Calculated densities for crystals that contain germanium

I calculated the densities of 10 crystals that contain germanium with PET-OMAD-S, using UPET 0.3.1, and the table lists the results. I did not calculate the mean atomic mass: it follows from the formula alone.

```
crystal,structure,mean atomic mass (u),density (g/cm³)
La3In4Ge,I4/mcm,118.58,7.21
Pd8Ge4Sn3Pb,Cm,106.58,10.09
WMoGe2,P2_1,106.26,11.65
WMoSi2Ge2,Cmmm,80.20,9.45
Ba2Ni5Ge4,C2/m,78.06,6.98
SiGe2Sn,Pm,73.01,4.94
Si3Ge,Pmc2_1,39.22,3.16
Ga2Ge2O7,C2/c,36.06,4.95
Si3Ge3N8,Imm2,29.59,5.40
Mg7GeN6,Ibam,23.34,3.29
```

No crystal here exceeds the density of WMoGe2, which is 11.65 g/cm³, and none falls below that of Si3Ge, which is 3.16 g/cm³. A higher mean atomic mass mostly goes with a higher density in this table. La3In4Ge has a higher mean atomic mass than WMoGe2 (118.58 u against 106.26 u), yet its density is lower: 7.21 g/cm³ against 11.65 g/cm³. Density is mean atomic mass over volume per atom. The volume per atom of La3In4Ge is 27.306 Å³, that of WMoGe2 is 15.147 Å³, and this difference more than makes up for the heavier atoms of La3In4Ge.